Below, 18 point defects in crystals that contain phosphorus are compared by their distance to the site's neighbours and change in volume per atom. Every entry is a calculated result, obtained with SevenNet-0+D3(BJ) in SevenNet.

```
crystal,crystal structure,defect,mean distance to neighbours (Å),change in volume (%)
Ga4InAs3P2,R3m,8.33% Bi,2.72,1.591
Mg2Si2AsP3,C2,"Sb-doped, cell of 32 atoms",2.65,1.976
In3As2P,Pmm2,"S-doped, cell of 24 atoms",2.62,0.402
GaIn2AsP2,Cc,8.33% Sn,2.57,0.004
Nb6AsP5,C2,16.7% Ti,2.51,-0.837
Cs3P2Cl9,P-3m1,"As-doped, cell of 28 atoms",2.46,0.850
Ga4As3P,R3m,"Ge-doped, −0.5% biaxial strain in the (0001) plane, cell of 32 atoms",2.45,-0.100
Ga7InP8,I-4m2,"As-doped, cell of 32 atoms",2.45,0.698
Al4AsP3,R3m,"Ge-doped, cell of 32 atoms",2.43,0.859
Al2GaInP4,R3m,"Si-doped, cell of 32 atoms",2.42,0.761
Ga2SbP,P-4m2,6.25% Ge,2.41,0.117
Al3AsP2,Cm,25% S,2.37,-1.402
GaP,wurtzite,"Ge-doped, cell of 36 atoms",2.37,-0.172
Al2PN,Cm,"Ge-doped, −2.25% biaxial strain in the (10-10) plane, cell of 32 atoms",2.34,0.153
RuP4,P-1,4.17% Si,2.33,0.225
RuP2,Pnnm,25% Co,2.23,-4.081
Al2B2AsPN2,P-6m2,"Te-doped, cell of 32 atoms",2.08,2.478
Ba3Sr3P4O16,C2/m,"N-doped, cell of 26 atoms",1.63,1.204
```

No clear trend connects the change in volume per atom with the distance to the site's neighbours here. The change in volume per atom ranges from -4.081 % for RuP2 with 25% Co to 2.478 % for Te-doped Al2B2AsPN2.